Table of minimum direct gap, formation energy and mean nearest-neighbour distance for crystals of space group C2

r2SCAN+D3(BJ)-ATM calculations in the unnamed code give the minimum direct gap, formation energy and mean nearest-neighbour distance of the 11 crystals of space group C2 listed here.

\begin{tabular}{lrrr}
\hline
crystal & minimum direct gap (eV) & formation energy (eV/atom) & mean nearest-neighbour distance (Å) \\
\hline
LuYCl6 & 5.27 & -2.651 & 2.5942 \\
As4S3O3 & 2.80 & -0.674 & 1.9434 \\
P4S3O3 & 2.64 & -0.826 & 1.7938 \\
Li2In2SeS3 & 2.53 & -1.155 & 2.4458 \\
Li3AlGa2S6 & 2.31 & -1.119 & 2.3201 \\
In2Au2SeS3 & 1.77 & -0.472 & 2.4001 \\
Bi4S3O3 & 1.75 & -0.796 & 2.3094 \\
Bi4Se3O3 & 1.42 & -0.721 & 2.3327 \\
NbBr2O & 1.27 & -1.907 & 2.2218 \\
In2Ag2SeS3 & 0.74 & -0.594 & 2.5031 \\
In2Cu2SeS3 & 0.32 & -0.653 & 2.3579 \\
\hline
\end{tabular}

Sorting by minimum direct gap leaves the mean nearest-neighbour distance without any clear pattern.